The 9 crystals that contain oxygen in the table below are compared by their elastic constant C44 and formation energy, which were computed with MACE at the MACE-MPA-0 level.

```
crystal                 C44 (GPa)  formation energy (eV/atom)
Ga2HgPb2O6 (R-3m)               3                       -1.20
Ba4NaBi3O (I4/mcm)             18                       -1.25
Ca2LiGaO4 (P4/mmm)             23                       -2.26
TiSiO4 (F-43m)                 37                       -3.04
TaNb3CO3 (R3m)                 48                       -1.42
NaLiLu2O4 (I-4m2)              72                       -3.08
Ba2TaInO6 (P4/mmm)             72                       -2.76
Ba4TaNbAl2O12 (I4/mmm)        111                       -3.02
MgAl4CuO8 (F-43m)             118                       -2.78
```

At -1.20 eV/atom, the formation energy of Ga2HgPb2O6 is the highest in the table, whereas NaLiLu2O4 has the lowest formation energy, with -3.08 eV/atom. Crystals with a higher elastic constant C44 tend to have a lower formation energy, although this is a general tendency and not a strict rule. Not all crystals fit this pattern, as the case of Ba2TaInO6 and TiSiO4 shows: the elastic constant C44 of Ba2TaInO6 is higher (72 GPa against 37 GPa), while its formation energy is higher (-2.76 eV/atom against -3.04 eV/atom). This is not the only exception, as the values for MgAl4CuO8 and NaLiLu2O4 show too: at 118 GPa, the elastic constant C44 of MgAl4CuO8 is higher than the 72 GPa of NaLiLu2O4, but the formation energy of MgAl4CuO8, -2.78 eV/atom, is higher than the -3.08 eV/atom of NaLiLu2O4.